### Crystals that contain tellurium, with calculated band gap and effective hole mass

The data cover 6 crystals that contain tellurium. Their band gap and effective hole mass were computed in VASP at the r2SCAN level. A prior relaxation with HSE06+D3 provided the structures for these calculations. The mean atomic mass follows directly from the formula of each crystal.

\begin{tabular}{lrrrr}
\hline
crystal & structure & band gap (eV) & hole mass (mₑ) & mean atomic mass (u) \\
\hline
Bi2Te3 & R-3m & 0.7 & 0.1 & 160.15 \\
Bi2TeSeS & C2/m & 0.6 & 0.3 & 131.32 \\
Bi6Te3Se4S2 & P-1 & 1.3 & 0.7 & 134.45 \\
Bi3Sb3Te3Se4S2 & P1 & 0.9 & 0.9 & 117.00 \\
Sb6Te3Se4S2 & P-1 & 0.9 & 0.4 & 99.56 \\
Te2C & Pbcn & 1.2 & 0.5 & 89.07 \\
\hline
\end{tabular}

Bi3Sb3Te3Se4S2 has the largest effective hole mass, with 0.9 mₑ. Bi2Te3 has the smallest, with 0.1 mₑ. A larger band gap tends to go with a larger effective hole mass. The rule does not hold for every pair. Against the trend, the effective hole mass of Te2C is smaller than that of Bi3Sb3Te3Se4S2, at 0.5 mₑ against 0.9 mₑ. This holds although the band gap of Te2C is larger, at 1.2 eV against 0.9 eV. Calculations of this kind do not show whether all of these crystals can be made. Some of them exist only on paper.